For 10 crystals that contain ruthenium, the minimum optical phonon frequency and maximum zone-centre phonon frequency without LO shift were computed at the PET-MAD-S 1.6 level with UPET. The results are collected in the table.

\begin{tabular}{lrr}
\hline
crystal & min. optical phonon at Γ (cm⁻¹) & max. phonon at Γ, no LO shift (cm⁻¹) \\
\hline
Ru2Mo3N5 (P-6m2) & -146.84 & 667.3 \\
TiRuC (P-62m) & 131.87 & 487.3 \\
NbRuC (P-62m) & -28.75 & 439.7 \\
CdRuP2 (R3m) & 64.43 & 434.2 \\
HfRuC (P-62m) & 119.98 & 408.8 \\
TiRu2 (I4\_1/amd) & 58.82 & 277.2 \\
PtRu9 (P-6m2) & 45.27 & 249.7 \\
RhRu (P-3m1) & 106.71 & 246.4 \\
PtRu (R-3m) & 122.02 & 225.2 \\
AgIrRuMo (P3m1) & 53.64 & 222.1 \\
\hline
\end{tabular}

For these crystals, the minimum optical phonon frequency cannot be judged from the maximum zone-centre phonon frequency without LO shift, as no clear trend is seen.

Where a phonon frequency is shown as negative, an imaginary frequency is meant. A structure with an imaginary frequency is not stable in the form in which it was calculated.